### Crystals of space group R3m: transverse speed of sound, elastic constant C12 and elastic constant C11

For 14 crystals of space group R3m, the transverse speed of sound, elastic constant C12 and elastic constant C11 given below were calculated at the GFN1-xTB level using tblite.

```
crystal	transverse speed of sound (km/s)	C12 (GPa)	C11 (GPa)
AlGa4As4P	2.6	39	106.5
Ga7As3P4	2.9	41	116.2
AlGa4SbAs4	2.3	43	94.0
Al4Ga3As3P4	3.1	44	120.7
Al3GaAs3P	2.9	45	113.8
Ge5Sn4Pb	1.8	45	82.0
Al4GaAs4P	2.8	45	113.3
Al7As3P4	3.4	47	122.5
Al2AsP	3.3	47	122.0
Al5As3P2	3.1	48	119.3
In7As3P4	2.0	48	91.9
AlGa4As4N	2.4	49	106.3
Al3In4P7	2.8	50	109.0
Si9GeSn6	1.7	50	64.7
```

Transverse speed of sound and elastic constant C11 broadly go together in this set, with a higher transverse speed of sound usually matched by a higher elastic constant C11.